# Calculated values of band gap and effective hole mass across crystals of four elements

The table below lists the calculated band gap and effective hole mass of 14 crystals of four elements. All values were obtained with WC in Quantum ESPRESSO 7.5. The calculations start from structures that had already been relaxed with PBEsol.

| crystal | structure | band gap (eV) | hole mass (mₑ) |
|---|---|---|---|
| WMoPb2O8 | I-4 | 2.7 | 1.37 |
| Mg2ZnCdS4 | Pm | 2.2 | 0.64 |
| BaSrTi2O6 | P4mm | 1.8 | 1.17 |
| Sr2SiCN4 | C2/m | 1.5 | 1.22 |
| Mg2ZnCdO4 | Pm | 1.4 | 1.02 |
| AlGa2As2P | I-4m2 | 1.2 | 0.17 |
| ScAlIn2N4 | Pm | 1.2 | 0.47 |
| NaGa2AgSe4 | I-4 | 0.9 | 0.30 |
| ScAlGaN3 | I4mm | 0.8 | 0.32 |
| Zn4TeSe2S | Pm | 0.7 | 0.26 |
| YGa4InN6 | P3m1 | 0.7 | 0.58 |
| ZnCd2SeS2 | P3m1 | 0.5 | 0.24 |
| K2Ag2TeSe | P4mm | 0.5 | 0.28 |
| Cd5HgSe3S3 | Cm | 0.4 | 0.14 |

As a rule, though not without exceptions, a larger band gap goes along with a larger effective hole mass in this set. An exception is AlGa2As2P: its band gap is larger than that of YGa4InN6 (1.2 eV against 0.7 eV), yet its effective hole mass is smaller (0.17 mₑ against 0.58 mₑ). The values of the effective hole mass span from 0.14 mₑ, found for Cd5HgSe3S3, to 1.37 mₑ, found for WMoPb2O8.